## Computed density, formation energy and volume per atom for crystals that contain indium

For 12 crystals that contain indium, the density, formation energy and volume per atom given in the table were obtained from PBE+D3 calculations performed with GPAW.

| crystal | structure | density (g/cm³) | formation energy (eV/atom) | volume per atom (Å³) |
|---|---|---|---|---|
| In2SbP | P-4m2 | 5.3 | −0.15 | 30.22 |
| In3SbP2 | P3m1 | 5.1 | −0.17 | 28.73 |
| In4SbAs2P | Pm | 5.4 | −0.20 | 29.44 |
| GaInSbAs | P3m1 | 5.5 | −0.21 | 29.02 |
| GaIn2As3 | I-4m2 | 5.4 | −0.27 | 26.89 |
| GaInAs2 | R3m | 5.3 | −0.28 | 26.08 |
| GaInAs2 | P-4m2 | 5.3 | −0.29 | 26.03 |
| GaInAs2 | Cm | 5.3 | −0.29 | 25.99 |
| GaInTe2 | P-6m2 | 5.5 | −0.35 | 33.41 |
| AlInSe3 | R32 | 5.4 | −0.65 | 23.22 |
| MgGa3InCdO8 | R3m | 5.9 | −1.90 | 11.87 |
| Mg2Ga3InO8 | R-3m | 5.2 | −2.14 | 11.32 |

In general, a larger volume per atom goes along with a higher formation energy in this set. This trend does not hold for every pair, however. Of GaInTe2 and In3SbP2, GaInTe2 has the larger volume per atom (33.41 Å³ against 28.73 Å³), yet its formation energy (−0.35 eV/atom) is lower than that of In3SbP2 (−0.17 eV/atom). The formation energy ranges from −2.14 eV/atom for Mg2Ga3InO8 to −0.15 eV/atom for In2SbP.

It should be kept in mind that calculations of this kind leave open whether every one of these crystals can be made, as some exist only on paper.